We calculated shear modulus and mean nearest-neighbour distance for 10 crystals of the CsCl type with PBEsol in SIESTA, and the results are collected in the table below.

| crystal | shear modulus (GPa) | mean nearest-neighbour distance (Å) |
|---|---|---|
| KNa | 2.68 | 4.0264 |
| SrCa | 6.07 | 3.8570 |
| CsBr | 10.63 | 3.6587 |
| LiMg | 19.30 | 2.9539 |
| TaNb | 55.07 | 2.8405 |
| TaW | 79.64 | 2.7822 |
| AuPt | 42.24 | 2.7558 |
| ZnAu | 39.72 | 2.7077 |
| VMo | 73.92 | 2.6361 |
| AlRu | 115.44 | 2.5827 |

Sorting by shear modulus mostly sorts by mean nearest-neighbour distance in reverse: crystals with a higher shear modulus generally show a smaller mean nearest-neighbour distance. TaNb goes against this: its shear modulus is higher than that of ZnAu (55.07 GPa against 39.72 GPa), yet its mean nearest-neighbour distance is larger (2.8405 Å against 2.7077 Å). The mean nearest-neighbour distance is largest for KNa, at 4.0264 Å, and smallest for AlRu, at 2.5827 Å.